For each of 12 crystals that contain arsenic, we calculated the density and band gap with LDA, using VASP.

```
crystal,structure,density (g/cm³),band gap (eV)
In3As,Cu3Au type,7.55,0.0
InAs,Imm2,5.60,0.1
GaAs,wurtzite,5.44,0.6
Ca3AsP,Pm-3m,2.66,0.2
AlAs,zinc blende,3.79,1.3
SnAs,rock salt,7.03,0.0
In3As,Fm-3m,7.61,0.0
BAs,P4/mmm,5.75,0.0
CuAs,NiAs type,7.62,0.0
As2Te,I4_1/amd,6.71,0.0
Ca2AsI,R-3m,4.10,1.2
Ga3AlAs4,P-43m,5.02,0.8
```

Crystals with a higher density tend to have a smaller band gap, though not without exceptions. The trend has exceptions. Ca2AsI has a higher density than Ca3AsP (4.10 g/cm³ against 2.66 g/cm³), yet its band gap, 1.2 eV, is larger than that of Ca3AsP, 0.2 eV.